**Table of shear modulus, bulk modulus, formation energy and minimum optical phonon frequency for crystals that contain germanium**

The table lists shear modulus, bulk modulus, formation energy and minimum optical phonon frequency for 14 crystals that contain germanium, calculated with PET-OMat-S in UPET.

| crystal | structure | shear modulus (GPa) | bulk modulus (GPa) | formation energy (eV/atom) | min. optical phonon at Γ (cm⁻¹) |
|---|---|---|---|---|---|
| NiSiGe | half-Heusler | 30 | 131.2 | -0.23 | 216.4 |
| Fe2CoGe | F-43m | 84 | 199.4 | -0.17 | 212.7 |
| Nb2MoSi5Ge | Cm | 124 | 167.7 | -0.40 | 140.2 |
| Co2GeSeS2 | P2_1 | 84 | 127.8 | -0.36 | 132.8 |
| NiPdGe2 | Pmm2 | 37 | 122.0 | -0.26 | 97.6 |
| Ni2IrSi2Ge | Pm | 70 | 172.8 | -0.38 | 81.5 |
| Si4GeSn | Imm2 | 45 | 69.9 | 0.10 | 76.9 |
| TiIrGe2 | Pmn2_1 | 40 | 140.2 | -0.42 | 67.8 |
| GaCo4Ge3 | Pmc2_1 | 69 | 142.2 | -0.21 | 60.9 |
| PtIrSiGe | Pmn2_1 | 82 | 180.4 | -0.56 | 60.6 |
| Si4Ge3SnC2 | Cm | 56 | 94.7 | 0.27 | 60.1 |
| ZrPtGe2 | Pmn2_1 | 28 | 113.7 | -0.57 | 58.2 |
| CoPt3SiGe3 | Pm | 59 | 152.0 | -0.46 | 52.3 |
| Ru3Ge | Cu3Au type | 24 | 231.8 | 0.22 | -88.0 |

Sorting by the formation energy gives no clear trend in the shear modulus. Of all entries, Si4Ge3SnC2 has the highest formation energy, at 0.27 eV/atom, and ZrPtGe2 the lowest, at -0.57 eV/atom. Similar formation energy, different shear modulus: PtIrSiGe has -0.56 eV/atom and 82 GPa, ZrPtGe2 has -0.57 eV/atom and 28 GPa. For the 3 entries that contain platinum, the mean formation energy comes to -0.53 eV/atom, compared with -0.17 eV/atom for the rest.

Negative frequencies in the table denote imaginary modes, so the structure is not stable in this form.